Computed values for films that contain phosphorus: band gap, surface energy and electron affinity

Here we turn to 8 films that contain phosphorus, whose band gap, surface energy and electron affinity were calculated with PBEsol. All calculations were made in the unnamed code, and the table below sets out the results.

```
crystal           crystal structure    film  band gap (eV)  surface energy (J/m²)  electron affinity (eV)
AlInAsP(11-20)                  R3m   4.1 Å           1.86                   0.56                     3.7
AlIn2SbP2(100)                 Imm2   8.4 Å           0.94                   0.59                     4.0
In3AsP2(11-20)                 P3m1  10.5 Å           0.92                   0.63                     4.2
HgP4(010)                    P2_1/c  15.6 Å           0.41                   0.65                     4.5
AlGa3InP5(11-20)                R3m   3.9 Å           1.86                   0.67                     3.8
Ga2AsP(11-20)                  P3m1   5.9 Å           0.85                   0.72                     4.6
Al2In2PN3(010)                   Cm   3.5 Å           1.99                   0.91                     3.8
RuP4(001)                       P-1  11.6 Å           0.20                   1.70                     4.8
```

The largest electron affinity in the table belongs to RuP4(001) (4.8 eV), the smallest to AlInAsP(11-20) (3.7 eV). A larger electron affinity mostly goes together with a smaller band gap in this table, although some crystals depart from this. Exceptions exist, and Al2In2PN3(010) and AlInAsP(11-20) provide one. Although Al2In2PN3(010) has the larger electron affinity of the two, 3.8 eV against 3.7 eV, its band gap of 1.99 eV is larger than that of AlInAsP(11-20), 1.86 eV. Averaged over the 5 crystals that contain indium, the electron affinity comes to 3.9 eV, compared with 4.6 eV for the rest.